A table of band gaps for crystals of space group Imm2

Here we look at 10 crystals of space group Imm2. Their band gaps, as listed below, are results of calculations with PBEsol, performed in VASP. It should be mentioned that the crystal structures were taken from an earlier relaxation with PBE. The mean atomic mass given in the table is not a result of the calculations. It follows directly from the chemical formula. It should be kept in mind that such calculations cannot show whether every one of these crystals can be made, and some of them exist only on paper.

```
crystal     mean atomic mass (u)  band gap (eV)
Li3SiC2                     12.2           1.06
Li3GeC2                     19.6           0.94
Li3SnC2                     27.3           0.25
Zr3Si3N8                    33.6           0.91
Ti4MoCN4                    35.5           0.00
AlGa3InN5                   42.1           1.11
HfTi3Si8                    45.6           0.00
Hf2Ti2MoN5                  61.9           0.00
TaNbP2                      84.0           0.00
BaSrBi                     144.6           0.00
```

In the series Li3SiC2 1.06 eV, Li3GeC2 0.94 eV, Li3SnC2 0.25 eV, a single element is replaced by the next one down its group, and each replacement lowers the band gap. When we compare mean atomic mass and band gap, we find that they tend to move in opposite directions: a higher mean atomic mass mostly goes with a smaller band gap. The tendency does not hold for every pair. Compare AlGa3InN5 and Li3SnC2: AlGa3InN5 has the higher mean atomic mass (42.1 u against 27.3 u), while its band gap is larger (1.11 eV against 0.25 eV). The 3 crystals that contain titanium have a mean band gap of 0.00 eV, while the others have a mean of 0.61 eV.